### Crystals with the zinc-blende structure, volume per atom, maximum zone-centre phonon frequency without LO shift and density

The following 13 crystals with the zinc-blende structure are listed with their volume per atom, maximum zone-centre phonon frequency without LO shift and density, as calculated in SevenNet with SevenNet-l3i5. Mean atomic masses are taken from the formulas, not from the calculations.

```
crystal  volume per atom (Å³)  mean atomic mass (u)  max. phonon at Γ, no LO shift (cm⁻¹)  density (g/cm³)
BN                        5.9                 12.41                                 800.9            3.481
GaP                      20.9                 50.35                                 289.8            4.008
InSb                     36.7                118.29                                 153.6            5.356
GaAs                     23.8                 72.32                                 213.2            5.046
TaN                      13.5                 97.48                                 217.2           11.991
InBi                     40.3                161.90                                 121.8            6.666
SiGe                     21.9                 50.36                                 337.3            3.824
HfN                      14.8                 96.25                                 390.6           10.807
ZnTe                     29.6                 96.49                                 168.6            5.415
ZnSe                     23.6                 72.18                                 185.9            5.070
InN                      16.2                 64.41                                 430.1            6.609
ZnO                      12.4                 40.69                                 370.5            5.455
MoN                      12.8                 54.98                                 390.1            7.148
```

Maximum zone-centre phonon frequency without LO shift and volume per atom tend to move in opposite directions: where maximum zone-centre phonon frequency without LO shift is higher, volume per atom is mostly smaller. Against the tendency: maximum zone-centre phonon frequency without LO shift 430.1 cm⁻¹ for InN and 370.5 cm⁻¹ for ZnO, volume per atom 16.2 Å³ and 12.4 Å³. The volume per atom of InN is thus larger despite its higher maximum zone-centre phonon frequency without LO shift. Crystals that contain nitrogen (5 of them) average 12.6 Å³ in volume per atom. The remaining crystals average 26.1 Å³.